For 8 crystals of space group I-4, the formation energy, maximum zone-centre phonon frequency without LO shift and minimum direct gap were calculated in CP2K at the LDA level and are listed in the table.

| crystal | formation energy (eV/atom) | max. phonon at Γ, no LO shift (cm⁻¹) | minimum direct gap (eV) |
|---|---|---|---|
| YInAg2S4 | -0.881 | 326 | 1.296 |
| Ga4Sb2AsP | -0.243 | 350 | 0.523 |
| YGaCu2S4 | -1.019 | 356 | 1.399 |
| Si4Ge5Sn | 0.035 | 406 | 1.217 |
| AlGaAg2S4 | -0.747 | 434 | 1.300 |
| Ga4Sb2PN | -0.227 | 532 | 0.342 |
| ScAl2InN4 | -1.398 | 685 | 3.012 |
| BSbO4 | -1.716 | 944 | 3.066 |

Crystals with a larger minimum direct gap mostly have a lower formation energy. An exception appears with Si4Ge5Sn, whose minimum direct gap of 1.217 eV exceeds that of Ga4Sb2AsP (0.523 eV). Its formation energy, 0.035 eV/atom, is nevertheless higher than that of Ga4Sb2AsP, -0.243 eV/atom. BSbO4 has the largest minimum direct gap, at 3.066 eV. Ga4Sb2PN has the smallest, at 0.342 eV. The mean minimum direct gap is 0.891 eV for the 4 crystals that contain gallium and 2.148 eV for all others.